# Computed values of formation energy, mean nearest-neighbour distance and density for crystals of space group Pm that contain tin

For 9 crystals of space group Pm that contain tin, the formation energy, mean nearest-neighbour distance and density were obtained from PBEsol calculations carried out with GPAW 26.7.0, and the results are collected in the following table. The column for mean atomic mass follows from the formula of each crystal and does not depend on the calculations.

```json
[
  {"crystal": "CuAg5Sn2", "formation energy (eV/atom)": -0.02, "mean nearest-neighbour distance (Å)": 2.852, "mean atomic mass (u)": 105, "density (g/cm³)": 10.0},
  {"crystal": "SiGe10Sn4C", "formation energy (eV/atom)": 0.24, "mean nearest-neighbour distance (Å)": 2.407, "mean atomic mass (u)": 78, "density (g/cm³)": 5.5},
  {"crystal": "ZrGeSn2O8", "formation energy (eV/atom)": -2.15, "mean nearest-neighbour distance (Å)": 1.995, "mean atomic mass (u)": 44, "density (g/cm³)": 6.3},
  {"crystal": "HfSi2SnO8", "formation energy (eV/atom)": -2.54, "mean nearest-neighbour distance (Å)": 1.868, "mean atomic mass (u)": 40, "density (g/cm³)": 6.6},
  {"crystal": "SiGe6Sn", "formation energy (eV/atom)": 0.05, "mean nearest-neighbour distance (Å)": 2.463, "mean atomic mass (u)": 73, "density (g/cm³)": 5.1},
  {"crystal": "Sr4Ca4Ge3Sn", "formation energy (eV/atom)": -0.64, "mean nearest-neighbour distance (Å)": 3.130, "mean atomic mass (u)": 71, "density (g/cm³)": 3.8},
  {"crystal": "SiGe3Sn2N8", "formation energy (eV/atom)": -0.10, "mean nearest-neighbour distance (Å)": 1.845, "mean atomic mass (u)": 43, "density (g/cm³)": 5.3},
  {"crystal": "SiGe5Sn2", "formation energy (eV/atom)": 0.06, "mean nearest-neighbour distance (Å)": 2.492, "mean atomic mass (u)": 79, "density (g/cm³)": 5.2},
  {"crystal": "Si4Ge2SnC", "formation energy (eV/atom)": 0.25, "mean nearest-neighbour distance (Å)": 2.183, "mean atomic mass (u)": 49, "density (g/cm³)": 4.2}
]
```

The extremes of the mean nearest-neighbour distance in this set are Sr4Ca4Ge3Sn, at 3.130 Å, and SiGe3Sn2N8, at 1.845 Å, the former being the largest and the latter the smallest. A larger mean nearest-neighbour distance is usually accompanied by a higher mean atomic mass in this table. Not every pair follows the trend. Sr4Ca4Ge3Sn, whose mean nearest-neighbour distance is larger than that of SiGe10Sn4C (3.130 Å versus 2.407 Å), has a mean atomic mass of 71 u, which is lower than the 78 u found for SiGe10Sn4C. The calculations say nothing about whether all of these crystals can be prepared, and some of them have so far existed only on paper.